The longitudinal speed of sound, minimum optical phonon frequency and density of crystals that contain palladium

Calculations with SevenNet-l3i5 in SevenNet 0.13.0 give the longitudinal speed of sound, minimum optical phonon frequency and density of the 10 crystals that contain palladium collected in the table.

```
crystal      structure  longitudinal speed of sound (km/s)  min. optical phonon at Γ (cm⁻¹)  density (g/cm³)
NiPd3Ru2Si3         Pm                                 5.6                             71.2            8.938
FeCoNiPd          P2/m                                 5.5                            −64.9            9.413
Mn3Ni7PdPt        Pmmm                                 5.2                             78.0            9.982
Co3Pd             Imm2                                 5.2                             24.5            9.554
Co5Pd           P4/mmm                                 5.2                             92.1            9.355
NiPd              Pmmn                                 5.1                            109.1           10.386
PdIrRe6          P-6m2                                 4.9                             45.6           19.666
NiPd3Ir2Si3         Pm                                 4.8                             68.7           11.277
NiPd5Ge3          Amm2                                 4.4                             33.2            9.971
Pd2Pt2GeSn        Pmmm                                 3.6                             63.7           11.936
```

As a rule, though not always, the crystals whose longitudinal speed of sound is higher are those whose density is lower. Not every pair fits, however. For NiPd and NiPd5Ge3 the longitudinal speed of sound is 5.1 km/s and 4.4 km/s, and the density is 10.386 g/cm³ and 9.971 g/cm³, so the higher longitudinal speed of sound here goes with the higher density. In the table, a negative frequency stands for an imaginary one. An imaginary frequency shows that the structure is not stable in this form.